## Calculated values of minimum direct gap, volume per atom and maximum zone-centre phonon frequency without LO shift across crystals of three elements

This table summarises the minimum direct gap, volume per atom and maximum zone-centre phonon frequency without LO shift of 15 crystals of three elements. Each value comes from a PBEsol calculation run in VASP.

| crystal | minimum direct gap (eV) | volume per atom (Å³) | max. phonon at Γ, no LO shift (cm⁻¹) |
|---|---|---|---|
| CsSrH3 (cubic perovskite) | 2.5 | 22.148 | 1060 |
| Sr3V2O8 (R-3m) | 3.8 | 13.871 | 891 |
| SiGeO4 (I-4m2) | 4.1 | 9.580 | 863 |
| TiGe3O8 (C2/m) | 1.9 | 9.680 | 805 |
| NaNbO3 (R-3) | 4.1 | 12.800 | 778 |
| Sc2AlN3 (Imm2) | 2.5 | 12.925 | 638 |
| LiMgN (Pnma) | 2.3 | 10.346 | 610 |
| Hf2GeO6 (P-3m1) | 2.3 | 10.089 | 596 |
| LiLuF4 (P2/c) | 6.9 | 11.312 | 471 |
| AlGa3P4 (Pmm2) | 1.5 | 20.184 | 442 |
| Ca2ZnP2 (I4/mmm) | 1.1 | 25.127 | 420 |
| Al8SbAs7 (Pmm2) | 0.9 | 23.669 | 378 |
| LiAuI2 (R3m) | 0.5 | 31.876 | 288 |
| Na3Ag3As2 (R-3m) | 0.4 | 22.628 | 261 |
| Zn6Te5Se (Cm) | 1.0 | 26.962 | 202 |

Crystals with a larger minimum direct gap generally have a higher maximum zone-centre phonon frequency without LO shift as well, although the trend is not without exceptions. Compare LiLuF4 with TiGe3O8: the former has the larger minimum direct gap, at 6.9 eV against 1.9 eV, but its maximum zone-centre phonon frequency without LO shift of 471 cm⁻¹ is lower than the 805 cm⁻¹ of TiGe3O8.